# Computed band gaps, crystals that contain tellurium

The table lists the band gaps of 9 crystals that contain tellurium, calculated with PBE0 in the unnamed code. Before these calculations, the crystal structures were relaxed with PBEsol. The mean atomic mass is not a calculated result. It follows from the formula.

| crystal | structure | band gap (eV) | mean atomic mass (u) |
|---|---|---|---|
| InTlTe5 | C2 | 1.237 | 136.7 |
| Pb5Te2Se2S | R3m | 1.356 | 148.1 |
| Cd6TeSe5 | P3m1 | 1.551 | 99.7 |
| Cd5TeSe4 | I-4m2 | 2.014 | 100.6 |
| LuTlTe2 | I4/mcm | 2.186 | 158.6 |
| MgZnTe2 | R3m | 3.114 | 86.2 |
| W3TeO12 | Pmm2 | 3.426 | 54.4 |
| Na2Cu2TeO6 | C2/m | 4.583 | 36.1 |
| Li2Cu2TeO6 | C2/m | 4.713 | 33.1 |

- Of these, Li2Cu2TeO6 has the largest band gap (4.713 eV) and InTlTe5 the smallest band gap (1.237 eV).
- Crystals with a higher mean atomic mass mostly have a smaller band gap.
- Compare LuTlTe2 and InTlTe5: LuTlTe2 has the higher mean atomic mass (158.6 u, 136.7 u), but the larger band gap (2.186 eV, 1.237 eV).

Whether all these crystals can be made is not shown by such calculations, and some of them exist only on paper.